Table of band gaps for 15 crystals with the zinc-blende structure. The calculations were done in FLEUR with PBE. The crystal structures were relaxed beforehand with LDA. Mean atomic mass comes straight from the formula, not from the calculations.

```
crystal	mean atomic mass (u)	band gap (eV)
MgO	20	3.799
ZnO	41	0.759
GaN	42	1.935
ZnS	49	2.361
GaP	50	1.545
CdO	64	0.000
SnC	65	0.914
BSb	66	0.705
ZnSe	72	1.488
GaAs	72	0.686
AlSb	74	1.205
GeSn	96	0.000
TaC	96	0.000
InSb	118	0.000
GaBi	139	0.000
```

There is a general tendency for a higher mean atomic mass to come with a smaller band gap. Compare AlSb with CdO: mean atomic mass is 74 u and 64 u, band gap is 1.205 eV and 0.000 eV. So AlSb has the higher mean atomic mass but the larger band gap. Down the group the band gap goes back and forth, as ZnO 0.759 eV, ZnS 2.361 eV, ZnSe 1.488 eV shows.